The following table contains calculated values of the densities of states near the Fermi level for 9 crystals of space group P-6m2. The calculations were carried out in GPAW 26.7.0 with SCAN. The geometries were taken from an earlier relaxation with PBE+D3(BJ). The mean atomic mass in the table is not a result of the calculations but follows from the formula.

```
crystal  DOS within 0.2 eV of the Fermi level (states/eV per atom)  mean atomic mass (u)
VWS4                                                           0.1                  60.5
TaMoS4                                                         0.4                  67.5
ZrReS4                                                         0.5                  67.6
VSbSe4                                                         0.3                  81.4
TaWS4                                                          0.4                  82.2
WPCl                                                           0.6                  83.4
NbBiTe4                                                        0.8                 135.4
BiSbTe4                                                        0.7                 140.2
TaBiTe4                                                        0.8                 150.1
```

A higher mean atomic mass tends to go with a higher density of states near the Fermi level in this table. This does not hold for VSbSe4 and TaMoS4. The mean atomic mass of VSbSe4 is higher (81.4 u against 67.5 u), but its density of states near the Fermi level is lower (0.3 states/eV per atom against 0.4 states/eV per atom). The 3 crystals that contain tellurium have a mean density of states near the Fermi level of 0.8 states/eV per atom, the others one of 0.4 states/eV per atom.